**Maximum gap near the Fermi level and outward shift of the neighbours computed for point defects in crystals that contain zinc**

The table lists the maximum gap near the Fermi level and outward shift of the neighbours of 9 point defects in crystals that contain zinc. All values were calculated with PBEsol in the unnamed plane-wave code.

```json
[
  {"crystal": "ZnAg2O4", "crystal structure": "I4_1/amd", "defect": "Ag-on-Zn antisite, cell of 28 atoms", "max. gap near the Fermi level (eV)": 0.206, "mean outward shift of neighbours (Å)": 0.155},
  {"crystal": "Zn4SiSnO8", "crystal structure": "I-4", "defect": "O vacancy (next to 1 Si), cell of 27 atoms", "max. gap near the Fermi level (eV)": 1.844, "mean outward shift of neighbours (Å)": -0.001},
  {"crystal": "ZnCdTe2", "crystal structure": "Cm", "defect": "Te vacancy (site 4 of 4), cell of 31 atoms", "max. gap near the Fermi level (eV)": 1.334, "mean outward shift of neighbours (Å)": -0.125},
  {"crystal": "Zn2CdTe2S", "crystal structure": "Cm", "defect": "Te vacancy (next to 2 Cd and 2 Zn), cell of 35 atoms", "max. gap near the Fermi level (eV)": 1.138, "mean outward shift of neighbours (Å)": -0.127},
  {"crystal": "MgZn5Te3S3", "crystal structure": "Pm", "defect": "Zn vacancy (site 5 of 5), cell of 23 atoms", "max. gap near the Fermi level (eV)": 0.979, "mean outward shift of neighbours (Å)": -0.179},
  {"crystal": "Zn3CdSe2S2", "crystal structure": "Cm", "defect": "S vacancy (next to 3 Cd and 1 Zn), +2.4% biaxial strain in the (11-20) plane, cell of 31 atoms", "max. gap near the Fermi level (eV)": 1.120, "mean outward shift of neighbours (Å)": -0.209},
  {"crystal": "MgZn7O8", "crystal structure": "P3m1", "defect": "O vacancy (site 7 of 8), cell of 47 atoms", "max. gap near the Fermi level (eV)": 1.071, "mean outward shift of neighbours (Å)": -0.232},
  {"crystal": "ZnHgSeS", "crystal structure": "P3m1", "defect": "Hg vacancy (next to 3 S and 1 Se), cell of 31 atoms", "max. gap near the Fermi level (eV)": 0.404, "mean outward shift of neighbours (Å)": -0.241},
  {"crystal": "MgZnSe2", "crystal structure": "R3m", "defect": "Se vacancy (next to 3 Mg and 1 Zn), cell of 27 atoms", "max. gap near the Fermi level (eV)": 1.644, "mean outward shift of neighbours (Å)": -0.374}
]
```

No systematic trend links the maximum gap near the Fermi level to the outward shift of the neighbours in this set. The O vacancy in Zn4SiSnO8 shows the largest maximum gap near the Fermi level in the table, with 1.844 eV. The Ag-on-Zn antisite in ZnAg2O4 lies at the other end, with 0.206 eV.